For each of 16 films that contain cobalt, the table records the work function and density of states near the Fermi level as calculated with PBEsol in CP2K. The crystal structures had previously been relaxed with r2SCAN.

| crystal | crystal structure | film | work function (eV) | DOS within 0.2 eV of the Fermi level (states/eV per atom) |
|---|---|---|---|---|
| Al4CoNiRu2(100) | I4/mmm | 4.2 Å | 5.013 | 1.235 |
| Al5CoRu4(110) | P4/mmm | 8.3 Å | 5.019 | 0.966 |
| TiAlCoCu(110) | Pmm2 | 4.4 Å | 4.606 | 0.958 |
| LiCoAs(001) | P4/nmm | 12.1 Å | 2.925 | 0.826 |
| HfCoNiSi2(100) | P4/nmm | 7.4 Å | 4.720 | 0.753 |
| CoIrSiGe(001) | P2_1 | 9.4 Å | 4.942 | 0.731 |
| HfCo4Ge6(100) | I-42m | 9.2 Å | 4.521 | 0.688 |
| Ti2CoNi2Si4(11-20) | P3m1 | 5.8 Å | 4.316 | 0.632 |
| Al5Co2NiIr2(110) | P2/m | 5.3 Å | 4.643 | 0.627 |
| CoNiSi3Ge(11-20) | R3m | 3.8 Å | 4.680 | 0.529 |
| LuCoCuP2(100) | I-4m2 | 7.5 Å | 4.002 | 0.523 |
| Co2NiSi6(11-20) | P-3m1 | 5.6 Å | 5.007 | 0.523 |
| Al4CoIr2(0001) | R-3m | 13.3 Å | 4.575 | 0.518 |
| CoPtSi2(010) | Pmc2_1 | 5.9 Å | 4.829 | 0.477 |
| CoNiSi4(100) | Pmmn | 7.5 Å | 5.087 | 0.443 |
| TiCoSi4(010) | Amm2 | 6.9 Å | 4.748 | 0.429 |

Of the crystals listed, CoNiSi4(100) has the largest work function, at 5.087 eV, and LiCoAs(001) the smallest, at 2.925 eV. Sorting the crystals by density of states near the Fermi level leaves the work function without any clear pattern.